Crystals that contain tungsten: density, mean nearest-neighbour distance and density of states near the Fermi level

Listed below are 10 crystals that contain tungsten with their density, mean nearest-neighbour distance and density of states near the Fermi level, as obtained from PBEsol calculations in VASP.

```
crystal           density (g/cm³)  mean nearest-neighbour distance (Å)  DOS within 0.2 eV of the Fermi level (states/eV per atom)
CrW4 (R-3m)                  17.5                               2.6742                                                       0.55
CoNiW2 (P4/mmm)              15.5                               2.5817                                                       1.23
WMo (Cmm2)                   15.0                               2.7140                                                       0.55
VW (I4_1/amd)                13.5                               2.6547                                                       0.91
NbW (P3m1)                   13.5                               2.7166                                                       0.83
Ta2NbWC4 (P-6m2)             12.9                               2.2206                                                       0.64
Nb2W2CN (P4mm)               12.8                               2.1572                                                       0.36
Co4Ru2WMo (Amm2)             12.4                               2.5187                                                       0.79
NbWMo2 (Pm)                  12.2                               2.7296                                                       0.43
RuWSi2 (Heusler)             10.8                               2.5753                                                       0.83
```

Of all entries, CoNiW2 has the highest density of states near the Fermi level, at 1.23 states/eV per atom, and Nb2W2CN the lowest, at 0.36 states/eV per atom. Within this set of crystals, the density cannot be inferred from the density of states near the Fermi level, since no clear connection between the two is present. Averaged over the 4 crystals that contain niobium, the density of states near the Fermi level is 0.56 states/eV per atom. For the other crystals the average is 0.81 states/eV per atom.